Each row of the table is one of 6 films that contain aluminium. The columns hold surface energy and mean nearest-neighbour distance, and these were computed in UPET 0.3.1 with PET-MAD-S 1.6.

```json
[
  {"crystal": "Al2GaAs3(100)", "crystal structure": "I-4m2", "film": "10.0 Å", "surface energy (J/m²)": 0.8, "mean nearest-neighbour distance (Å)": 2.4386},
  {"crystal": "NbAlO4(100)", "crystal structure": "C2/m", "film": "17.5 Å", "surface energy (J/m²)": 1.6, "mean nearest-neighbour distance (Å)": 1.8585},
  {"crystal": "AlGa2AsP2(010)", "crystal structure": "Cm", "film": "5.9 Å", "surface energy (J/m²)": 0.9, "mean nearest-neighbour distance (Å)": 2.3532},
  {"crystal": "Al2GaIn2Sb5(11-20)", "crystal structure": "R3m", "film": "6.8 Å", "surface energy (J/m²)": 0.6, "mean nearest-neighbour distance (Å)": 2.7001},
  {"crystal": "Al2GaInN4(11-20)", "crystal structure": "P3m1", "film": "4.8 Å", "surface energy (J/m²)": 1.9, "mean nearest-neighbour distance (Å)": 1.8723},
  {"crystal": "Al2Cu(100)", "crystal structure": "C2/m", "film": "20.1 Å", "surface energy (J/m²)": 1.1, "mean nearest-neighbour distance (Å)": 2.5961}
]
```

Al2GaIn2Sb5(11-20) has the largest mean nearest-neighbour distance in the table, 2.7001 Å. At the other end, NbAlO4(100) has the smallest mean nearest-neighbour distance, 1.8585 Å. On the whole, a larger mean nearest-neighbour distance goes with a lower surface energy in this table. A few crystals may not follow this. Not every pair fits. Compare Al2GaInN4(11-20) (mean nearest-neighbour distance 1.8723 Å, surface energy 1.9 J/m²) with NbAlO4(100) (mean nearest-neighbour distance 1.8585 Å, surface energy 1.6 J/m²). The mean nearest-neighbour distance is larger for Al2GaInN4(11-20), and yet the surface energy is higher.